Calculated values of the density of states near the Fermi level, mean nearest-neighbour distance and formation energy for 17 crystals of three elements are collected in the table. The calculations used PBEsol in VASP. Unlike the other columns, the mean atomic mass is not calculated but taken from the formula.

```
crystal                    DOS within 0.2 eV of the Fermi level (states/eV per atom)  mean nearest-neighbour distance (Å)  formation energy (eV/atom)  mean atomic mass (u)
IrRuSi2 (P4/mmm)                                                               0.663                                2.545                      −0.524                 87.36
BaCaSi4 (P2/m)                                                                 0.230                                2.623                      −0.393                 48.29
InAg3Au (R3m)                                                                  0.279                                2.872                       0.013                127.08
CaFeO2 (P4/mmm)                                                                0.456                                2.034                      −2.101                 31.98
Zr2SiAs (Pmn2_1)                                                               0.442                                2.660                      −0.947                 71.36
Cd4SnTe5 (R-3m)                                                                0.188                                2.997                      −0.283                120.63
In2AuP3 (P3m1)                                                                 0.493                                2.469                       0.011                 86.59
AlAu2Sn (P-6m2)                                                                0.283                                2.708                      −0.254                134.91
WSiGe (P4/nmm)                                                                 0.161                                2.597                      −0.230                 94.85
P2SeO2 (I4/mmm)                                                                0.144                                2.178                      −0.394                 34.58
TiCu4Ag (F-43m)                                                                0.688                                2.534                      −0.051                 68.32
Zn4Te3Se (Pm-3m)                                                               0.472                                2.788                      −0.195                 90.41
Lu2MgGa (Heusler)                                                              0.594                                3.051                      −0.303                110.99
NiPdSn8 (C222)                                                                 0.342                                2.705                      −0.231                111.48
TiNb2N3 (P-3m1)                                                                0.427                                2.149                      −1.467                 45.95
Ti3SiO4 (Imm2)                                                                 0.364                                2.073                      −2.223                 29.46
TaPbO3 (cubic perovskite)                                                      0.428                                2.188                      −2.137                 87.23
```

Sorting by mean atomic mass does not bring the density of states near the Fermi level into any recognisable order for this set. For the 3 crystals that contain tin, the density of states near the Fermi level averages 0.271 states/eV per atom. The other crystals average 0.417 states/eV per atom. The density of states near the Fermi level ranges from 0.144 states/eV per atom for P2SeO2 to 0.688 states/eV per atom for TiCu4Ag. With almost equal mean atomic mass, 110.99 u for Lu2MgGa and 111.48 u for NiPdSn8, the two crystals still differ clearly in density of states near the Fermi level, 0.594 states/eV per atom against 0.342 states/eV per atom.